Below you'll find formation energy and mean nearest-neighbour distance of 12 crystals that contain zirconium, as calculated with PBE+D3(BJ) in the unnamed code. Keep in mind that the mean atomic mass is simply worked out from the formula.

| crystal | formation energy (eV/atom) | mean atomic mass (u) | mean nearest-neighbour distance (Å) |
|---|---|---|---|
| Zr3TiSe4S4 (P3m1) | -1.434 | 63.8 | 2.56 |
| ZrTeSe (C2/m) | -1.111 | 99.3 | 2.75 |
| Zr3Se5S (Cm) | -1.399 | 77.8 | 2.64 |
| ZrHf3Te3Se3S2 (Cm) | -1.221 | 109.2 | 2.65 |
| ZrW3Se8 (P-6m2) | -0.664 | 106.2 | 2.57 |
| ZrCl4 (C2/c) | -1.935 | 46.6 | 2.40 |
| ZrHfSn4Se4S8 (Cm) | -0.831 | 73.2 | 2.60 |
| ZrHf2Te3Se3 (P3m1) | -1.081 | 118.7 | 2.74 |
| Zr3Te5S (P3m1) | -1.012 | 104.9 | 2.81 |
| ZrPbBr2O2 (P4mm) | -2.028 | 81.7 | 2.50 |
| ZrWTe4 (Pmn2_1) | -0.356 | 130.9 | 2.78 |
| Zr3Se2S4 (C2/m) | -1.564 | 62.2 | 2.58 |

Of all entries, Zr3Te5S shows the largest mean nearest-neighbour distance, 2.81 Å, and ZrCl4 the smallest, 2.40 Å. There is a tendency for mean atomic mass and mean nearest-neighbour distance to rise together: where the mean atomic mass is higher, the mean nearest-neighbour distance is usually larger too. An exception shows up with ZrW3Se8, whose mean atomic mass of 106.2 u is higher than that of Zr3Se5S (77.8 u). Its mean nearest-neighbour distance, 2.57 Å, is nonetheless smaller than the 2.64 Å of Zr3Se5S. Some of the crystals listed exist only on paper, and calculations of this kind do not settle whether all of them can be made.